### Crystals that contain tin compared by elastic constant C13, elastic constant C33 and mean nearest-neighbour distance

Take 13 crystals that contain tin. Their elastic constant C13, elastic constant C33 and mean nearest-neighbour distance were worked out with PET-OMAD-S in UPET 0.3.1, and that is what the table shows. The mean atomic mass is just the formula worked out, not something the calculations produce.

| crystal | structure | C13 (GPa) | C33 (GPa) | mean atomic mass (u) | mean nearest-neighbour distance (Å) |
|---|---|---|---|---|---|
| SiSnS4 | I-4 | 19 | 32.9 | 45.8 | 2.1803 |
| Si5Sn2 | R3m | 43 | 129.4 | 54.0 | 2.4307 |
| SnPbS4 | I-4 | 17 | 33.0 | 75.7 | 2.4309 |
| GaSn2N | P6_3/mmc | 43 | 72.6 | 80.3 | 2.5889 |
| Ba2SnS3 | P-3m1 | 40 | 67.7 | 81.6 | 3.0569 |
| CuSn4As3 | P-6m2 | 34 | 93.0 | 95.4 | 2.7012 |
| GeSnTeSe | P4/mmm | 12 | 148.9 | 99.5 | 2.9514 |
| ZnHgSnSe4 | I-4 | 25 | 47.9 | 100.1 | 2.4953 |
| CaSn2Sb2 | P-3m1 | 26 | 58.4 | 104.2 | 3.0530 |
| CaHfCd2Sn4 | P4/mmm | 45 | 102.6 | 114.8 | 3.1231 |
| CuPtSn2 | P-3m1 | 72 | 188.2 | 124.0 | 2.6520 |
| CuAu2Sn3 | R-3c | 60 | 153.2 | 135.6 | 2.6837 |
| PdPtSnBi | P-6m2 | 89 | 180.7 | 157.3 | 2.7400 |

Of all the crystals here, the elastic constant C13 is highest for PdPtSnBi (89 GPa) and lowest for GeSnTeSe (12 GPa). The elastic constant C13 and the elastic constant C33 go the same way on the whole, in that the higher the one, the higher the other, as a rule rather than without fail. Compare Ba2SnS3 with GeSnTeSe. The elastic constant C13 is higher for Ba2SnS3 (40 GPa against 12 GPa), but the elastic constant C33 of Ba2SnS3 is lower (67.7 GPa against 148.9 GPa).